Listed below are 14 crystals that contain germanium. Their densities of states near the Fermi level were calculated in SIESTA with PBEsol. Structures were relaxed beforehand with r2SCAN. Mean atomic mass comes from the formula alone.

```
crystal      structure  DOS within 0.2 eV of the Fermi level (states/eV per atom)  mean atomic mass (u)
NbPdGe          P4/nmm                                                       0.69                  90.7
Ti2Ge            P-62m                                                       0.61                  56.1
LaCoGe2           Cmcm                                                       0.60                  85.8
GeSn              C2/m                                                       0.42                  95.7
YGe3              Cmcm                                                       0.32                  76.7
Cu2Ge            P-62m                                                       0.29                  66.6
Zn2Ge2Pb        I4/mmm                                                       0.28                  96.6
NbWSi2Ge2         Amm2                                                       0.27                  79.7
NaZn2Ge2        I4/mmm                                                       0.19                  59.8
Pd3Pt3Si2Ge      P-62m                                                       0.19                 114.8
Si5GeC4          I-4m2                                                       0.13                  26.1
W2MoSi4Ge2        Fmm2                                                       0.10                  80.1
CuGePS             R3m                                                       0.07                  49.8
Hg2Ge2Sb3P          C2                                                       0.03                 117.8
```

Mean atomic mass and density of states near the Fermi level show no clear relation in this table. Density of states near the Fermi level is highest for NbPdGe (0.69 states/eV per atom) and lowest for Hg2Ge2Sb3P (0.03 states/eV per atom).